The static permittivity, Young's modulus and refractive index of 9 crystals that contain oxygen are listed below. They were computed with the unnamed code, using PBEsol.

```
crystal            static relative permittivity  Young's modulus (GPa)  long-wavelength refractive index
Si3SnO8 (C2)                                4.8                   41.3                             1.594
SnO2 (I-42d)                                5.8                   15.1                             1.741
Si3GeN4O2 (P1)                              6.6                  200.4                             1.892
CaMgCdO3 (C2/m)                            10.7                   90.8                             1.988
HfO2 (Pbca)                                18.9                  202.1                             2.128
Ba2Ag2O3 (C2/m)                            11.3                   46.7                             2.169
TaInO4 (P2/c)                              18.1                  188.3                             2.226
ZrTi2Pb3O9 (Pmm2)                         108.6                  110.3                             2.573
TiO2 (I4_1/amd)                            50.6                  157.8                             2.581
```

The static permittivity is highest for ZrTi2Pb3O9, with 108.6. It is lowest for Si3SnO8, with 4.8. The table shows a link between the two properties. A higher refractive index mostly comes with a higher static permittivity. Compare Ba2Ag2O3 with HfO2. The refractive index is higher for Ba2Ag2O3 (2.169) than for HfO2 (2.128). Still, the static permittivity of Ba2Ag2O3 is lower, at 11.3 against 18.9.